## Ionisation energy, surface energy, band gap and electron affinity of films with (100) faces

The table below lists the ionisation energy, surface energy, band gap and electron affinity of 8 films with (100) faces, and every value in it was calculated with PBE in CP2K 2026.2.

| crystal | crystal structure | film | ionisation energy (eV) | surface energy (J/m²) | band gap (eV) | electron affinity (eV) |
|---|---|---|---|---|---|---|
| LiP5(100) | Pna2_1 | 10.5 Å | 4.7 | 0.668 | 0.6 | 4.08 |
| GaInN2(100) | Pmn2_1 | 6.8 Å | 5.5 | 1.235 | 0.9 | 4.66 |
| Cs2PdI2F4(100) | C2/m | 17.7 Å | 5.7 | 0.131 | 1.0 | 4.65 |
| CdHg4S5(100) | I-4m2 | 4.2 Å | 5.7 | 0.155 | 1.4 | 4.32 |
| GaAlN2(100) | Pmn2_1 | 9.5 Å | 5.9 | 1.926 | 2.3 | 3.51 |
| Zn3SO2(100) | Imm2 | 5.2 Å | 6.0 | 0.573 | 1.9 | 4.15 |
| ZrO2(100) | Pca2_1 | 10.6 Å | 7.0 | 1.112 | 3.8 | 3.24 |
| TiO2(100) | rutile | 9.3 Å | 7.7 | 0.574 | 2.4 | 5.28 |

Reading down the column, we find that the band gap is largest for ZrO2(100), at 3.8 eV, and smallest for LiP5(100), at 0.6 eV. As a rule of thumb for this table, a larger band gap mostly comes with a higher ionisation energy, even if not every pair of crystals follows it. We should not expect the rule to hold for every pair. For GaAlN2(100) and Zn3SO2(100), the band gap values are 2.3 eV and 1.9 eV, so GaAlN2(100) has the larger one, but the ionisation energy values are 5.9 eV and 6.0 eV, and the ionisation energy of GaAlN2(100) is lower.